Calculated Debye temperature, density, minimum optical phonon frequency and band gap for crystals that contain selenium

We calculated the Debye temperature, density, minimum optical phonon frequency and band gap of 9 crystals that contain selenium with LDA, using GPAW 26.7.0. The results are collected in the table.

```
crystal        structure  elastic Debye temperature (K)  density (g/cm³)  min. optical phonon at Γ (cm⁻¹)  band gap (eV)
Cu3AsSe4           P-43m                            231             5.90                               59            0.0
Hg2SeS             P-4m2                            153             8.08                               22            0.0
ScRhSe      half-Heusler                            310             7.11                              173            0.0
NaAuSe          P6_3/mmc                            155             7.69                               18            0.0
SnPb2TeSe2        I4/mmm                            210             8.03                               24            0.0
TiSiSe            P4/nmm                            555             5.58                              144            0.0
Na3PSe4            I-43m                            174             3.85                               62            0.8
MgZnSe2             P3m1                            252             4.41                               51            1.6
CsLiSe            P4/nmm                            198             4.56                               58            2.1
```

As a tendency, a higher minimum optical phonon frequency went with a higher Debye temperature in this table. The trend did not hold for Na3PSe4 and MgZnSe2: Na3PSe4 had the higher minimum optical phonon frequency (62 cm⁻¹, against 51 cm⁻¹ for MgZnSe2), but its Debye temperature, 174 K, was lower than that of MgZnSe2, 252 K. TiSiSe came out with the highest Debye temperature, 555 K, while Hg2SeS had the lowest Debye temperature, 153 K.

Densities calculated with LDA are usually slightly too high, because its volumes are slightly smaller than measured.